Crystals of space group P3m1: calculated formation energy, mean nearest-neighbour distance and density

Each of the 9 crystals of space group P3m1 in the table was calculated with PET-OMat-S in UPET, and the columns give the resulting formation energy, mean nearest-neighbour distance and density.

| crystal | formation energy (eV/atom) | mean nearest-neighbour distance (Å) | density (g/cm³) |
|---|---|---|---|
| Y4AlGa3N8 | -0.995 | 2.06 | 4.919 |
| Al2In2As3N | -0.222 | 2.33 | 4.749 |
| FeCu2Se2S | -0.109 | 2.33 | 5.559 |
| Al2BiAs | -0.114 | 2.57 | 4.962 |
| B3BiAs2 | 0.397 | 2.12 | 6.646 |
| Zn3Pb5SeS7 | -0.497 | 2.59 | 5.460 |
| Mg5HgTe4Se2 | -0.828 | 2.72 | 4.216 |
| Nb2Fe8WMo | -0.065 | 2.47 | 10.063 |
| GaCdGeH | 0.252 | 2.10 | 5.651 |

Of all entries, B3BiAs2 has the highest formation energy, 0.397 eV/atom, and Y4AlGa3N8 the lowest, -0.995 eV/atom. As a tendency, the formation energy grows with the density across these crystals. The tendency does not hold for Y4AlGa3N8 and Al2In2As3N. With 4.919 g/cm³ against 4.749 g/cm³, Y4AlGa3N8 leads in density, while its formation energy of -0.995 eV/atom is lower than the -0.222 eV/atom of Al2In2As3N.